## Sheets that contain sulfur, with calculated mean nearest-neighbour distance and work function

Calculations with LDA in GPAW gave the mean nearest-neighbour distance and work function shown here. The table contains 7 sheets that contain sulfur.

| crystal | form | mean nearest-neighbour distance (Å) | work function (eV) |
|---|---|---|---|
| VS2 | single layer | 2.310 | 5.7 |
| NbS2 | turned 180°, S over a hollow | 2.442 | 6.3 |
| ReMoS4 | single layer | 2.362 | 4.7 |
| NbW2S6 | single layer | 2.387 | 6.0 |
| HfSnSe2S2 | single layer | 2.572 | 6.0 |
| TiS2 | single layer | 2.385 | 5.9 |
| TiSeS | single layer | 2.421 | 5.7 |

The largest mean nearest-neighbour distance in the table belongs to HfSnSe2S2, at 2.572 Å. The smallest belongs to VS2, at 2.310 Å. The mean nearest-neighbour distance and the work function tend to rise together. Where the mean nearest-neighbour distance is larger, the work function is mostly larger too. TiSeS and TiS2 go against this tendency. TiSeS has the larger mean nearest-neighbour distance of the two (2.421 Å against 2.385 Å). Yet its work function is smaller (5.7 eV against 5.9 eV).